# Values of minimum direct gaps for crystals that contain oxygen

The following 13 crystals that contain oxygen are shown with minimum direct gaps. The calculations used PBE and were run in CP2K 2026.2. The crystal structures used here were relaxed beforehand with LDA. The mean atomic mass needs no calculation. The formula alone fixes it.

| crystal | structure | mean atomic mass (u) | minimum direct gap (eV) |
|---|---|---|---|
| La2YNbO7 | Ama2 | 51.97 | 3.08 |
| MgCdGe2O4 | P4mm | 43.25 | 1.08 |
| NbCuO3 | R-3c | 40.89 | 0.42 |
| BaZrO3 | cubic perovskite | 55.31 | 3.46 |
| Si3SnO8 | P3m1 | 27.58 | 3.26 |
| ZrSn2Pb3O9 | P4/mmm | 72.95 | 2.55 |
| Mg2TiSn3O10 | Cm | 38.29 | 2.86 |
| Sc2AlGaO6 | R3 | 28.26 | 4.61 |
| Si2SnO6 | C222 | 30.10 | 3.63 |
| AgTcO4 | I4_1/a | 44.81 | 1.33 |
| LaLuScAlO6 | R3 | 48.18 | 4.88 |
| Li3AlGa2O6 | C2/m | 23.60 | 5.00 |
| SrCaHf2O6 | P4/mmm | 58.07 | 3.95 |

Sorting these crystals by mean atomic mass gives no clear order in minimum direct gap.

These calculations do not tell whether each crystal can be made. Some of them exist only on paper.